## Degree of spin polarisation near the Fermi level, density of states near the Fermi level and maximum atomic spin moment across crystals of three elements

Logged here are 12 crystals of three elements with their degree of spin polarisation near the Fermi level, density of states near the Fermi level and maximum atomic spin moment, computed at the PBEsol level using VASP. The geometries used here come from an earlier relaxation with PBE. Unlike the other columns, the mean atomic mass is not a computed quantity but follows from the formula.

| crystal | structure | mean atomic mass (u) | degree of spin polarisation (%) | DOS within 0.2 eV of the Fermi level (states/eV per atom) | max. spin moment of an atom (μB) |
|---|---|---|---|---|---|
| Mn2AlSb | P2_1 | 64.7 | 44.68 | 0.52 | 2.3 |
| MnFeNi6 | Fm-3m | 57.9 | 38.96 | 0.78 | 3.3 |
| Co3Cu3Sn2 | R-3m | 75.6 | 62.03 | 1.07 | 1.6 |
| MnFe3Ni4 | I4/mmm | 57.2 | 32.72 | 0.94 | 3.0 |
| FeNiB2 | I-4m2 | 34.0 | 44.70 | 0.62 | 1.1 |
| Na2NiO6 | R-3 | 22.3 | 24.16 | 0.47 | 0.5 |
| CsMn2P2 | I4/mmm | 60.9 | 68.05 | 0.67 | 1.9 |
| TiFeO3 | R-3 | 30.3 | 100.00 | 0.44 | 3.6 |
| Co3Cu2Pt3 | R3m | 111.1 | 51.04 | 0.79 | 2.0 |
| Cr3FeC4 | Pmmm | 32.5 | 1.27 | 0.80 | 1.6 |
| CrGa8W | C2/m | 79.4 | 11.35 | 0.38 | 2.0 |
| Co5NiRu | Cm | 64.9 | 39.86 | 1.46 | 1.7 |

In this table there is no clear relation between degree of spin polarisation near the Fermi level and maximum atomic spin moment. Maximum atomic spin moment runs from 0.5 μB for Na2NiO6 up to 3.6 μB for TiFeO3. Of the crystals listed, 4 contain manganese. Their mean maximum atomic spin moment is 2.6 μB, whilst the others come to 1.8 μB.